# Young's modulus and maximum zone-centre phonon frequency without LO shift of crystals of space group Pmn2_1

Calculations with MACE-MPA-0, carried out in MACE, yielded the Young's modulus and maximum zone-centre phonon frequency without LO shift of the 7 crystals of space group Pmn2_1 shown in the table.

\begin{tabular}{lrr}
\hline
crystal & Young's modulus (GPa) & max. phonon at Γ, no LO shift (cm⁻¹) \\
\hline
MnGaFeBi & 63.52 & 224 \\
Co2SeC & 91.87 & 430 \\
Sc2TiPbO6 & 153.65 & 621 \\
CoPtGe2 & 158.56 & 261 \\
PtIrSiGe & 194.36 & 376 \\
CoPtSi2 & 224.29 & 422 \\
ZrTaIr2Si2 & 291.56 & 379 \\
\hline
\end{tabular}

The maximum zone-centre phonon frequency without LO shift and the Young's modulus vary largely independently of each other in the table. The highest Young's modulus in the table is found for ZrTaIr2Si2 (291.56 GPa), the lowest for MnGaFeBi (63.52 GPa). Calculations of this kind do not show whether all of these crystals can be made, and some of them exist only on paper.